## Crystals that contain magnesium: calculated bulk modulus, elastic constant C33 and Young's modulus

We consider 15 crystals that contain magnesium. Their bulk modulus, elastic constant C33 and Young's modulus were calculated at the PBE level with Quantum ESPRESSO 7.5 and are listed in the table. These results do not indicate whether the crystals can all be made. Some of them have so far existed only on paper.

```
crystal           bulk modulus (GPa)  C33 (GPa)  Young's modulus (GPa)
MgCoO3 (R-3)                     168      253.3                  213.9
MgGeO3 (R-3)                     164      276.2                  232.9
Mg4ZnO5 (I4/m)                   155      261.8                  256.4
MgSiN2 (P3m1)                    148      309.2                  207.0
MgB2 (P6/mmm)                    148      257.2                  282.4
MgGeN2 (P3m1)                    127      262.0                  178.2
MgMnO2 (P3m1)                    115      163.1                   91.5
MgZnCdO3 (P3m1)                  103      193.0                   82.8
Mg4ZnS5 (I4/m)                    77      138.8                  123.2
Mg2ZrTiS6 (R3)                    73      112.9                   83.0
MgZn2HgS4 (P3m1)                  59      114.0                   59.8
MgS (wurtzite)                    55       79.8                   52.2
BaMg2Sb2 (P-3m1)                  36       64.9                   59.1
Y2MgTe4 (P-6m2)                   33       74.5                   12.7
BaMg2Bi2 (P-3m1)                  32       55.5                   50.7
```

In general, the bulk modulus is higher where the Young's modulus is higher, with some exceptions. Compared with MgCoO3, MgB2 has a higher Young's modulus (282.4 GPa versus 213.9 GPa) but a bulk modulus that is lower (148 GPa versus 168 GPa), contrary to the general tendency. Among these crystals, MgB2 has the highest Young's modulus, 282.4 GPa, and Y2MgTe4 the lowest, 12.7 GPa.